Calculated band gaps of crystals that contain selenium

I used VASP with HSE06 to calculate the band gaps of 14 crystals that contain selenium, and the table lists the results. The structures used here had previously been relaxed with PBE. Unlike the other columns, the mean atomic mass was not calculated but derived from the formula of each crystal.

```
crystal	mean atomic mass (u)	band gap (eV)
Mg2GeSe3 (P-3m1)	60	1.505
Zn4Se3S (Pm-3m)	66	0.000
Zn4TeSeS2 (P3m1)	67	1.276
ZrSeS (I2_12_12_1)	67	2.555
Ca2TeSe (R-3m)	72	2.418
SnSeS (Imma)	77	1.086
MnCu2SnSe4 (Amm2)	77	0.000
In2Cu2Se3S (C2)	78	0.794
ScGeSbSe4 (Cmme)	79	0.171
CuSbSe2 (Pnma)	86	1.261
La2CdSe4 (I-42d)	101	1.931
Na2Au2TeSe (Amm2)	108	0.000
BiSbSe3 (Pnma)	114	1.433
BiSeI (Pnma)	138	2.217
```

No clear trend links the band gaps in the table to the mean atomic masses.